# Crystals with the rock-salt structure compared by lattice parameter a, Poisson's ratio and elastic constant C12

With PET-OMat-S in UPET, we calculate the lattice parameter a, Poisson's ratio and elastic constant C12 of 10 crystals with the rock-salt structure and list them below.

| crystal | a (Å) | Poisson's ratio | C12 (GPa) |
|---|---|---|---|
| SnBi | 6.35 | 0.36 | 23.47 |
| PbSe | 6.22 | 0.28 | 10.79 |
| SnSb | 6.18 | 0.28 | 10.39 |
| SnSe | 6.06 | 0.29 | 11.13 |
| GeSe | 5.67 | 0.23 | 4.37 |
| SnP | 5.60 | 0.24 | 24.36 |
| YS | 5.53 | 0.36 | 30.32 |
| LuN | 4.75 | 0.16 | 62.75 |
| GaN | 4.28 | 0.24 | 159.02 |
| CoH | 3.70 | 0.26 | 123.97 |

The elastic constant C12 and the lattice parameter a mostly move in opposite directions in this table. The tendency fails for SnBi against GeSe: the elastic constant C12 of SnBi is higher (23.47 GPa versus 4.37 GPa), and still its lattice parameter a is larger (6.35 Å versus 5.67 Å). On average, the elastic constant C12 is 8.76 GPa for the 3 crystals that contain selenium and 62.04 GPa for the others.